### Calculated maximum atomic spin moments for crystals of space group P3m1

The maximum atomic spin moments shown for the following 7 crystals of space group P3m1 were obtained by calculation, with RPBE as the method and SIESTA as the code. Structural relaxation was done beforehand, with PBEsol. The mean atomic mass in the table follows from the chemical formula alone.

| crystal | max. spin moment of an atom (μB) | mean atomic mass (u) |
|---|---|---|
| AlCoRh | 1.051 | 63 |
| MnSnPN | 2.303 | 55 |
| TiCrN2 | 2.335 | 32 |
| ZrHfCr4N6 | 2.667 | 47 |
| MnSnAsN | 3.040 | 66 |
| MnSnSbN | 3.263 | 77 |
| MnSnBiN | 3.955 | 99 |

- The maximum atomic spin moment ranges from 1.051 μB for AlCoRh to 3.955 μB for MnSnBiN.
- As a rule, the maximum atomic spin moment is larger where the mean atomic mass is higher, though the trend is not strict.
- Compare AlCoRh with TiCrN2: the mean atomic mass is 63 u for AlCoRh and 32 u for TiCrN2, so AlCoRh has the higher mean atomic mass. Its maximum atomic spin moment, however, is smaller, 1.051 μB against 2.335 μB.
- Replacing one element by the next in its group raises the maximum atomic spin moment every time in this series: MnSnPN 2.303 μB, MnSnAsN 3.040 μB, MnSnSbN 3.263 μB, MnSnBiN 3.955 μB.
- The 4 crystals that contain tin have a mean maximum atomic spin moment of 3.140 μB, while the others have a mean of 2.018 μB.